Change in volume per atom and maximum gap near the Fermi level for a set of sulfur-doped crystals

For 9 sulfur-doped crystals, the change in volume per atom and maximum gap near the Fermi level were calculated with HSE06 using the unnamed plane-wave code. The values are given below.

\begin{tabular}{lrrrr}
\hline
crystal & crystal structure & defect & change in volume (\%) & max. gap near the Fermi level (eV) \\
\hline
Cu3PSe4 & Pmn2\_1 & S-doped, cell of 32 atoms & -1.020 & 1.354 \\
MgCu2SiSe4 & Pmn2\_1 & S-doped, cell of 32 atoms & -1.013 & 2.165 \\
AuSbTe & C2/c & S-doped, cell of 36 atoms & -0.889 & 0.813 \\
Ta2O5 & Cmmm & S-doped, cell of 42 atoms & 0.366 & 2.785 \\
Ga4GeO8 & C2/m & S-doped, cell of 39 atoms & 1.530 & 3.777 \\
Sr3Ti2O7 & I4/mmm & S-doped, cell of 48 atoms & 2.843 & 2.892 \\
InAgSe2O8 & C2/m & S-doped, cell of 48 atoms & 3.621 & 2.976 \\
SrAl4O7 & C2/c & S-doped, cell of 24 atoms & 3.968 & 5.213 \\
Mg2VO3 & Immm & S-doped, cell of 36 atoms & 4.494 & 3.171 \\
\hline
\end{tabular}

Of all entries, S-doped SrAl4O7 has the largest maximum gap near the Fermi level, at 5.213 eV, while S-doped AuSbTe has the smallest maximum gap near the Fermi level, at 0.813 eV. On the whole, change in volume per atom increases along with maximum gap near the Fermi level: where the maximum gap near the Fermi level is larger, the change in volume per atom is usually larger too. An exception is found for S-doped Ga4GeO8 and S-doped InAgSe2O8: S-doped Ga4GeO8 has the larger maximum gap near the Fermi level of the two (3.777 eV against 2.976 eV), yet its change in volume per atom is smaller (1.530 % against 3.621 %). A mean maximum gap near the Fermi level of 3.469 eV is obtained for the 6 crystals that contain oxygen, compared with 1.444 eV for the others.